We report here the distance to the site's neighbours and change in volume per atom of 12 silicon-doped crystals. Each value comes from a PBEsol calculation run in VASP 6.6.1.

```
crystal     crystal structure                      defect  mean distance to neighbours (Å)  change in volume (%)
Ti4AlAsC2               P-6m2  Si-doped, cell of 32 atoms                             2.94                -1.097
ScTaGe2Te2               P4mm  Si-doped, cell of 24 atoms                             2.72                -0.545
In3SbP2                  P3m1  Si-doped, cell of 24 atoms                             2.56                -2.472
GaInSbAs                  R3m  Si-doped, cell of 28 atoms                             2.53                 0.417
GaInAsP                  P3m1  Si-doped, cell of 32 atoms                             2.49                -0.571
RuAs2                    Pnnm  Si-doped, cell of 24 atoms                             2.44                -0.360
Al2SbP                  P-4m2  Si-doped, cell of 32 atoms                             2.42                -1.635
MgIn2S4              I4_1/amd  Si-doped, cell of 28 atoms                             2.40                -2.370
Al2Ga2PN3                P3m1  Si-doped, cell of 32 atoms                             2.34                -0.190
Al4PN3                     Pm  Si-doped, cell of 32 atoms                             2.32                 4.445
ScInN2                 P4/mmm  Si-doped, cell of 32 atoms                             2.05                -1.935
AlGaIn2O6                  R3  Si-doped, cell of 40 atoms                             1.84                 0.216
```

Of all entries, Si-doped AlGaIn2O6 shows the smallest distance to the site's neighbours, 1.84 Å, and Si-doped Ti4AlAsC2 the largest, 2.94 Å. Comparing the distance to the site's neighbours with the change in volume per atom across the table reveals no consistent pattern. Si-doped Al2Ga2PN3 and Si-doped Al4PN3 have nearly the same distance to the site's neighbours (2.34 Å and 2.32 Å), but their change in volume per atom differs clearly: -0.190 % against 4.445 %.